# Calculated effective electron mass and formation energy of crystals of space group Cmmm that contain oxygen

For 9 crystals of space group Cmmm that contain oxygen, the effective electron mass and formation energy given below were obtained from PBEsol calculations carried out in VASP.

```
crystal       electron mass (mₑ)  formation energy (eV/atom)
GeTeO4                       0.9                      -1.236
Ca8Bi4SO                     0.2                      -1.415
ZrTeO4                       0.4                      -2.192
Ca3ZrSn2O9                   0.3                      -2.556
Sr3HfSn2O9                   0.3                      -2.708
Ba3HfSn2O9                   0.3                      -2.717
TaAlO4                       0.8                      -2.983
LaNbO4                       0.8                      -2.995
Ba2SrHfTi2O9                 0.6                      -3.335
```

With -1.236 eV/atom, GeTeO4 has the highest formation energy of all entries, whereas the formation energy of Ba2SrHfTi2O9, -3.335 eV/atom, is the lowest. A comparison of the formation energy and effective electron mass columns reveals no consistent trend. The mean formation energy is -2.920 eV/atom for the 3 crystals that contain hafnium and -2.230 eV/atom for all other crystals in the table.